### Calculated maximum gap near the Fermi level and defect formation energy for silver interstitials

What follows are calculated maximum gap near the Fermi level and defect formation energy for 6 silver interstitials. I did the calculations in Quantum ESPRESSO at the PBEsol level.

```
crystal    crystal structure                             defect  max. gap near the Fermi level (eV)  defect formation energy (eV)
InGaZnO4                 R3m  Ag interstitial, cell of 29 atoms                                 0.5                           4.6
Li2AgCl3                Immm  Ag interstitial, cell of 31 atoms                                 2.1                           3.1
K2Ag2TeSe               P4mm  Ag interstitial, cell of 25 atoms                                 0.7                           1.7
AgCl               rock salt  Ag interstitial, cell of 33 atoms                                 0.4                           1.4
CuAg7O4                 R-3m  Ag interstitial, cell of 25 atoms                                 0.2                           1.0
AgAsS2                   R-3  Ag interstitial, cell of 25 atoms                                 0.2                           0.9
```

I see a general trend: a higher defect formation energy usually comes with a larger maximum gap near the Fermi level. Compare the Ag interstitial in InGaZnO4 with the Ag interstitial in Li2AgCl3. The defect formation energy of the Ag interstitial in InGaZnO4 is 4.6 eV, that of the Ag interstitial in Li2AgCl3 3.1 eV, but the maximum gap near the Fermi level of the Ag interstitial in InGaZnO4, 0.5 eV, is smaller than that of the Ag interstitial in Li2AgCl3, 2.1 eV.

These are neutral defects, with energies referred to the pure elements for the atoms added or removed.